### Change in volume per atom and substitution energy across gallium-doped crystals

For 11 gallium-doped crystals, the change in volume per atom and substitution energy were calculated with rev-vdW-DF2 using VASP, and the results are collected below.

| crystal | crystal structure | defect | change in volume (%) | substitution energy (eV) |
|---|---|---|---|---|
| PbO | P4/nmm | Ga-doped, cell of 32 atoms | -1.8 | 0.246 |
| ScGe2SbTe5 | P3m1 | Ga-doped, cell of 36 atoms | -0.3 | -0.080 |
| HfSnSe2S2 | P3m1 | Ga-doped, cell of 24 atoms | -1.7 | 0.261 |
| PtSnS4 | P3m1 | Ga-doped, cell of 24 atoms | -1.9 | 0.155 |
| ScGeSbTe4 | R3m | Ga-doped, cell of 28 atoms | -0.7 | -0.357 |
| CuSn3O4 | P4mm | Ga-doped, cell of 32 atoms | -0.5 | 0.066 |
| HfPt2SnSe8 | P2/m | Ga-doped, cell of 24 atoms | -1.0 | -0.173 |
| TaWTeSe3 | P3m1 | Ga-doped, cell of 24 atoms | 2.8 | 2.301 |
| SnPbTe2 | Amm2 | Ga-doped, cell of 24 atoms | -1.2 | 0.581 |
| Ge2SeS | Pmn2_1 | Ga-doped, cell of 32 atoms | -0.6 | 0.180 |
| ZrSe2 | CdI2 type | Ga-doped, cell of 27 atoms | -1.5 | 3.880 |

- Of all the crystals listed, Ga-doped TaWTeSe3 comes out with the largest change in volume per atom (2.8 %), while Ga-doped PtSnS4 has the smallest (-1.9 %).
- In this table, the change in volume per atom and the substitution energy show no clear relation.
- On average, the change in volume per atom comes to 0.1 % for the 4 crystals that contain tellurium and to -1.3 % for the remaining ones.

The defect energies are for neutral defects and for atoms exchanged with the pure elements.